Below are lattice parameter b, volume per atom, effective electron mass and effective hole mass for 6 crystals of space group P222_1 that contain sulfur. They come from calculations with PBEsol, carried out in VASP 6.6.1.

| crystal | b (Å) | volume per atom (Å³) | electron mass (mₑ) | hole mass (mₑ) |
|---|---|---|---|---|
| Mg4HfTiS8 | 7.449 | 20.508 | 1.1 | 0.71 |
| AlGaAg2S4 | 10.460 | 20.792 | 0.2 | 0.51 |
| Ga2AgAuS4 | 10.567 | 20.802 | 0.1 | 0.21 |
| AlInAu2S4 | 11.039 | 21.934 | 0.2 | 1.04 |
| MgZnCd2S4 | 11.311 | 22.691 | 0.2 | 0.41 |
| ScInAg2S4 | 11.400 | 23.524 | 0.3 | 1.79 |

The largest lattice parameter b in the table belongs to ScInAg2S4 (11.400 Å), the smallest to Mg4HfTiS8 (7.449 Å). Volume per atom and lattice parameter b put the crystals in precisely the same order.